The table below lists density, maximum zone-centre phonon frequency without LO shift, volume per atom and minimum optical phonon frequency for 6 crystals of space group C2/m that contain boron. All values were calculated with PET-MAD-S 1.6 in UPET.

```
crystal	density (g/cm³)	max. phonon at Γ, no LO shift (cm⁻¹)	volume per atom (Å³)	min. optical phonon at Γ (cm⁻¹)
In2BSb2P	6.05	1021.30	23.5	-59
ScBP2	3.31	772.67	14.8	170
YScBN3	4.78	1210.43	10.8	-833
Sc4BN5	4.16	686.40	10.4	-611
WMoB8	7.22	897.84	8.4	169
AlCdIr4B4	13.30	685.43	11.9	88
```

The volume per atom of In2BSb2P is the largest here, 23.5 Å³. The volume per atom of WMoB8 is the smallest, 8.4 Å³. Density and volume per atom don't seem to be related here in any clear way. The density of a crystal is its mean atomic mass divided by its volume per atom. With u and Å³ as units, the ratio times 1.6605 is in g/cm³. Please read the negative entries in the phonon table as imaginary frequencies. Each of them shows that the structure is not stable in this form.